# Films with (10-10) faces, band gap and electron affinity

I calculated the band gap and electron affinity of 8 films with (10-10) faces with WC in GPAW 26.7.0, and the table below lists the results. The structures are not relaxed at this level. I took them from a PBEsol relaxation done beforehand.

```
crystal        crystal structure    film  band gap (eV)  electron affinity (eV)
SiO2(10-10)               P3_221  11.4 Å           2.63                   4.774
InAs(10-10)             wurtzite  14.9 Å           0.39                   4.454
BP(10-10)               wurtzite   8.3 Å           0.71                   4.245
AlAs(10-10)             wurtzite  17.4 Å           1.47                   3.870
InSb(10-10)             wurtzite  11.9 Å           0.62                   3.822
CdTe(10-10)             wurtzite   4.0 Å           1.95                   3.354
ScAuO2(10-10)           P6_3/mmc  13.9 Å           1.88                   3.337
ZnSe(10-10)             wurtzite   3.4 Å           2.52                   3.176
```

The band gap runs from 0.39 eV for InAs(10-10) up to 2.63 eV for SiO2(10-10). The band gap does not follow the electron affinity in any obvious way here.